Crystals that contain bismuth: formation energy and mean nearest-neighbour distance

Collected here are 14 crystals that contain bismuth together with their formation energy and mean nearest-neighbour distance, as calculated in SIESTA with WC.

```
crystal,structure,formation energy (eV/atom),mean nearest-neighbour distance (Å)
Na2Sn5Bi,I4/mmm,-0.16,3.3462
CuHg2Bi,Heusler,0.28,3.0233
TaNbBi2,Cm,0.46,2.8713
SnBiF,P-6m2,-0.82,2.8601
GaGeBiSe4,I-4m2,-0.23,2.7249
ZrCoBi,half-Heusler,-0.40,2.6634
BiF3,Fm-3m,-2.33,2.4740
BiP6,C2/m,0.14,2.3716
Ba2NbBiO6,P4/mmm,-2.50,2.2518
Cd2Ag3BiO6,C2/m,-0.67,2.1102
GaInBi2O6,R3,-1.46,2.1042
GaIn2BiO6,R3,-1.55,2.0902
AlBiO3,R-3c,-2.21,2.0122
BiAsO4,I4_1/a,-1.22,1.8576
```

At 3.3462 Å, the mean nearest-neighbour distance of Na2Sn5Bi is the largest in the table. At the other end stands BiAsO4, whose mean nearest-neighbour distance of 1.8576 Å is the smallest. Crystals with a larger mean nearest-neighbour distance tend to have a higher formation energy as well.

Not every pair fits, however. Compared with BiAsO4, Ba2NbBiO6 has the larger mean nearest-neighbour distance, 2.2518 Å against 1.8576 Å, and still its formation energy of -2.50 eV/atom is lower than the -1.22 eV/atom of BiAsO4. SnBiF and BiP6 likewise break the trend: SnBiF has the larger mean nearest-neighbour distance (2.8601 Å against 2.3716 Å), yet its formation energy of -0.82 eV/atom is lower than the 0.14 eV/atom found for BiP6. Although the mean nearest-neighbour distance of TaNbBi2 (2.8713 Å) is close to that of SnBiF (2.8601 Å), their formation energies differ clearly: 0.46 eV/atom against -0.82 eV/atom.